### Calculated volume per atom, effective electron mass, density and minimum direct gap for crystals of space group P3m1

We calculated the volume per atom, effective electron mass, density and minimum direct gap of 9 crystals of space group P3m1 with PBE in VASP 6.6.1. The table gives the values.

\begin{tabular}{lrrrr}
\hline
crystal & volume per atom (Å³) & electron mass (mₑ) & density (g/cm³) & minimum direct gap (eV) \\
\hline
Si3Sn2C5 & 12.79 & 0.40 & 4.96 & 1.87 \\
Zn5GeO6 & 13.05 & 0.20 & 5.26 & 0.82 \\
ScBiO3 & 13.79 & 0.32 & 7.27 & 1.30 \\
Y2GaN3 & 16.19 & 0.20 & 4.95 & 0.92 \\
ZnBeCdS3 & 20.02 & 0.20 & 3.91 & 1.75 \\
ZrSi2GeO8 & 21.36 & 0.68 & 2.25 & 3.92 \\
AlGa5As5P & 23.20 & 0.05 & 4.66 & 0.49 \\
ZnSnSeS & 28.64 & 0.41 & 4.28 & 1.25 \\
Sr3SnSe & 40.73 & 0.17 & 3.76 & 0.65 \\
\hline
\end{tabular}

In this set, the volume per atom was largest for Sr3SnSe, with 40.73 Å³, and smallest for Si3Sn2C5, with 12.79 Å³. Crystals with a larger volume per atom mostly had a lower density. Against this tendency, ScBiO3 had a larger volume per atom than Si3Sn2C5 (13.79 Å³ against 12.79 Å³) but a density that was higher (7.27 g/cm³ against 4.96 g/cm³). ScBiO3 took up more volume per atom than Si3Sn2C5 and was still denser. The reason was the mean atomic mass, which was 60 u for ScBiO3 and 38 u for Si3Sn2C5. The 3 crystals that contain tin had a mean volume per atom of 27.39 Å³, against 17.93 Å³ for the remaining crystals.